Calculated Young's modulus and Debye temperature of crystals of space group Pmm2 that contain tin

Calculations with PET-OMat-S in UPET were carried out for 8 crystals of space group Pmm2 that contain tin. The resulting Young's modulus and Debye temperature are summarized in the table.

| crystal | Young's modulus (GPa) | elastic Debye temperature (K) |
|---|---|---|
| Ni3Cu3Sn2 | 117.65 | 304.3 |
| NiCuSnBi | 88.93 | 232.5 |
| NiCuAuSn | 75.22 | 205.2 |
| MoGeSnC | 65.42 | 240.7 |
| In3Cu2Au2Sn | 58.34 | 179.5 |
| Ag5AuSn2 | 40.62 | 147.6 |
| CuAgSnBi | 35.34 | 140.3 |
| CuAg5Sn2 | 34.46 | 145.1 |

The highest Debye temperature in the table is found for Ni3Cu3Sn2 (304.3 K), and the lowest Debye temperature for CuAgSnBi (140.3 K). A broad positive relation between Debye temperature and Young's modulus is seen: the crystals with a higher Debye temperature mostly show a higher Young's modulus. Counter to the trend, MoGeSnC shows a Young's modulus of 65.42 GPa, which is lower than the 88.93 GPa found for NiCuSnBi, even though MoGeSnC has the higher Debye temperature (240.7 K against 232.5 K). For the remaining crystals the mean Debye temperature is 232.4 K, whereas for the 3 crystals that contain silver it is 144.3 K.